The table lists the volume per atom and lattice parameter b of 15 crystals of space group Pm that contain nitrogen, calculated with PBE in Quantum ESPRESSO 7.5.

\begin{tabular}{lrr}
\hline
crystal & volume per atom (Å³) & b (Å) \\
\hline
Ta2WCN2 & 11.450 & 2.8980 \\
SiGeSn2C2N8 & 11.407 & 3.0241 \\
HfTi5C3N3 & 10.288 & 3.0757 \\
ScAl2GaN4 & 11.882 & 3.2446 \\
Al2Ga3In3N8 & 12.899 & 3.3058 \\
ScAl2InN4 & 12.889 & 3.3225 \\
AlIn2AsN4 & 14.649 & 3.3280 \\
GeSn2N4 & 15.402 & 3.3522 \\
AlGa3In4PN7 & 14.589 & 3.4522 \\
Hf5GeN8 & 15.541 & 3.5009 \\
Al4SbPN2 & 16.502 & 3.5531 \\
AlGa2InAs2N2 & 18.095 & 3.6357 \\
GaIn3As2N2 & 20.250 & 3.7312 \\
Ga4AsP2N & 18.879 & 3.7720 \\
GaIn3As3N & 24.227 & 4.0647 \\
\hline
\end{tabular}

The lattice parameter b ranges from 2.8980 Å for Ta2WCN2 to 4.0647 Å for GaIn3As3N. Crystals with a larger volume per atom mostly also have a larger lattice parameter b. One exception is Ta2WCN2. Its volume per atom is larger than that of HfTi5C3N3 (11.450 Å³ against 10.288 Å³), but its lattice parameter b, 2.8980 Å, is smaller than that of HfTi5C3N3, 3.0757 Å. The 3 crystals that contain carbon have a mean lattice parameter b of 2.9993 Å. For the others, the mean is 3.5219 Å.